For 9 point defects in crystals that contain niobium I computed change in volume per atom, distance to the site's neighbours and density of states near the Fermi level at the PBE level in VASP. The table gives the values.

```
crystal     crystal structure                                         defect  change in volume (%)  mean distance to neighbours (Å)  DOS within 0.4 eV of the Fermi level (states/eV per atom)
ZrHfNb2O8               P-4m2                                        12.5% H                  −2.2                            2.042                                                        0.5
Ta3NbN4                    Pm                                       16.7% Zr                   2.1                            2.185                                                        0.3
TaNbCN                   Pmm2                                        12.5% O                   0.1                            2.288                                                        0.5
Ti3NbAl2C2               P3m1                     Cl-doped, cell of 32 atoms                   1.7                            2.295                                                        0.4
TaNbN2                   Pmm2  25% Sb, −1% biaxial strain in the (010) plane                   1.5                            2.353                                                        0.1
NbWSi4                   C2/m                                       12.5% Ga                   1.8                            2.696                                                        0.3
Sr3Ti2NbO9             P4/mmm                     La-doped, cell of 30 atoms                   0.0                            2.781                                                        0.2
NbSb2                    C2/m                                        16.7% W                  −0.9                            2.922                                                        0.3
Nb3Ga                   Pm-3n                     Sn-doped, cell of 32 atoms                   1.1                            2.964                                                        1.3
```

The density of states near the Fermi level and the change in volume per atom do not appear to be related in any clear way here. The largest value of density of states near the Fermi level in this set, 1.3 states/eV per atom, is that of Sn-doped Nb3Ga. The smallest, 0.1 states/eV per atom, is that of TaNbN2 with 25% Sb.